**Crystals that contain tantalum: formation energies**

Below are 17 crystals that contain tantalum. We calculated their formation energies with PBE, using Quantum ESPRESSO 7.5. The column with mean atomic mass is not a result of the calculations. It follows directly from the formula.

| crystal | structure | mean atomic mass (u) | formation energy (eV/atom) |
|---|---|---|---|
| HfTaAl2 | P3m1 | 103.35 | -0.0044 |
| Ta2NbCo9 | P-3m1 | 82.10 | -0.1841 |
| HfTaFe4 | P6_3mc | 97.14 | -0.2476 |
| HfTaSi2 | Cmmm | 103.90 | -0.3233 |
| Ta2NbMoC4 | R3m | 74.85 | -0.4542 |
| Zr3Ti4TaSi8 | Pmm2 | 54.42 | -0.4813 |
| TaNbTl6Se4S4 | Cmm2 | 121.52 | -0.6465 |
| Hf2Ta3C5 | R-3m | 95.99 | -0.8088 |
| Ta4NbMoC2N4 | P3m1 | 82.73 | -0.8295 |
| ScTaB4 | Pmmm | 44.86 | -0.8917 |
| Ta5VC2N4 | Cm | 86.31 | -0.8924 |
| Li16Ta2N8O | R-3 | 22.26 | -0.9472 |
| TaNb3P4 | Pmm2 | 72.95 | -1.0169 |
| TaNbVN3 | P-6m2 | 61.14 | -1.1207 |
| TiTaN2 | P-6 | 64.21 | -1.3112 |
| Na3LiTa2Nb2O12 | Cm | 40.78 | -2.4610 |
| Ta2NbVO10 | Amm2 | 47.55 | -2.5955 |

Crystals with a higher mean atomic mass tend to have a higher formation energy as well. The trend is not strict. For TaNbTl6Se4S4 the mean atomic mass is 121.52 u, for Ta2NbCo9 it is 82.10 u. So TaNbTl6Se4S4 has the higher mean atomic mass. But the formation energy of TaNbTl6Se4S4 (-0.6465 eV/atom) is lower than that of Ta2NbCo9 (-0.1841 eV/atom). Of all crystals in the table, HfTaAl2 has the highest formation energy (-0.0044 eV/atom). Ta2NbVO10 has the lowest formation energy (-2.5955 eV/atom). Split the table into two groups. The 3 crystals that contain oxygen have a mean formation energy of -2.0012 eV/atom. The rest have a mean of -0.6580 eV/atom.